Computed mean nearest-neighbour distance and density of crystals that contain nickel

The table gives mean nearest-neighbour distance and density of 14 crystals that contain nickel. These are calculated values, obtained with PET-OMat-S in UPET 0.3.1. Unlike the other columns, mean atomic mass is not a calculated value. It is set by the formula.

```
crystal,structure,mean atomic mass (u),mean nearest-neighbour distance (Å),density (g/cm³)
CrNiC2O6,R-3,23.07,1.468,3.885
Co3NiH4,Pm-3m,29.94,1.853,7.814
NiSi,P4/mmm,43.39,2.474,6.411
ZnAl2Ni,P2_1/m,44.51,2.467,5.188
Ni2Si,P6_3/mmc,48.49,2.332,7.356
FeCoNi2,Pmm2,58.04,2.482,8.778
CoNi,P2/m,58.81,2.466,9.044
GaNi3,Fm-3m,61.45,2.459,8.920
NbNiGe2,P4/nmm,74.21,2.541,8.143
BaNi2Ge2,I4/mmm,80.00,2.588,6.464
FeCoNiPb,F-43m,95.17,2.646,11.083
NiPtGe2,P2_1/c,99.76,2.417,10.859
Ni2PdSb4,C2/m,101.55,2.652,8.385
NiPtSn2,P-3m1,122.80,2.654,10.664
```

In most cases, a higher mean atomic mass goes with a larger mean nearest-neighbour distance. NiPtGe2 and FeCoNi2 do not fit. With 99.76 u against 58.04 u, NiPtGe2 has the higher mean atomic mass. Its mean nearest-neighbour distance, 2.417 Å, is nonetheless smaller than that of FeCoNi2, 2.482 Å. GaNi3 and NiSi are another exception. GaNi3 has the higher mean atomic mass (61.45 u against 43.39 u), but its mean nearest-neighbour distance is smaller (2.459 Å against 2.474 Å).